The following table summarizes the effective hole mass, effective electron mass and band gap of 9 crystals of four elements, as calculated with VASP at the r2SCAN level. The atomic positions and cell parameters had been optimized with r2SCAN+rVV10 before these calculations were performed. Unlike the other columns, the mean atomic mass is determined by the composition alone and was not calculated.

```
crystal             hole mass (mₑ)  electron mass (mₑ)  mean atomic mass (u)  band gap (eV)
GeBi3SbTe7 (P3m1)              0.1                0.16                   143          0.659
GaBAsP (R3m)                   0.2                0.31                    47          0.941
Ge2Sn2Se3S (Pm)                0.6                0.38                    81          0.731
Pb4Sb2Te2S5 (R-3m)             0.1                0.13                   114          0.466
Mg2ZnGe3O6 (Pm)                1.3                0.54                    36          1.387
MgZrGe2O5 (P3m1)               4.3                0.68                    38          1.290
Sr2TaBiO6 (Pmm2)               1.1                2.56                    66          2.057
CdGePb2O4 (I4mm)               2.3                1.66                    83          0.690
MgCdPb2O4 (I4mm)               1.1                0.38                    77          0.603
```

Crystals with a higher mean atomic mass tend to have a smaller band gap. A deviation is observed for Sr2TaBiO6 compared with MgZrGe2O5. Its mean atomic mass is higher (66 u against 38 u), but its band gap (2.057 eV) is larger than that of MgZrGe2O5 (1.290 eV).